## Minimum direct gap, ionisation energy, surface energy and electron affinity of films that contain indium

Below are 10 films that contain indium with their minimum direct gap, ionisation energy, surface energy and electron affinity. All values were calculated with r2SCAN using GPAW.

| crystal | crystal structure | film | minimum direct gap (eV) | ionisation energy (eV) | surface energy (J/m²) | electron affinity (eV) |
|---|---|---|---|---|---|---|
| InN(110) | zinc blende | 7.1 Å | 0.8 | 5.4 | 1.51 | 4.618 |
| AlGaInAs3(11-20) | P3m1 | 6.2 Å | 0.9 | 5.4 | 0.71 | 4.689 |
| Al2In2BP5(010) | Cm | 3.8 Å | 2.2 | 5.9 | 0.59 | 3.747 |
| InAs(110) | zinc blende | 10.8 Å | 1.0 | 5.1 | 0.58 | 4.132 |
| InP(11-20) | wurtzite | 4.2 Å | 2.3 | 5.8 | 0.56 | 3.514 |
| AlIn2Sb2As(010) | Imm2 | 6.6 Å | 0.9 | 5.0 | 0.54 | 4.447 |
| AlIn2Sb3(100) | I-4m2 | 9.2 Å | 1.1 | 4.9 | 0.50 | 3.843 |
| InSb(10-10) | wurtzite | 8.0 Å | 1.0 | 4.8 | 0.38 | 3.851 |
| RbInTe2(101) | I4/mcm | 8.5 Å | 1.9 | 4.9 | 0.32 | 3.123 |
| Li2InSbSe4(100) | I-4m2 | 11.1 Å | 0.6 | 4.8 | 0.17 | 4.610 |

The highest surface energy in the table belongs to InN(110) (1.51 J/m²), the lowest to Li2InSbSe4(100) (0.17 J/m²). The tendency is clear but not strict: a higher ionisation energy usually means a higher surface energy. Al2In2BP5(010) and InN(110) do not fit. The ionisation energy is higher for Al2In2BP5(010) (5.9 eV against 5.4 eV), while the surface energy of Al2In2BP5(010) is lower (0.59 J/m² against 1.51 J/m²). Averaged over the 4 crystals that contain antimony, the surface energy is 0.40 J/m². For the remaining crystals it is 0.71 J/m².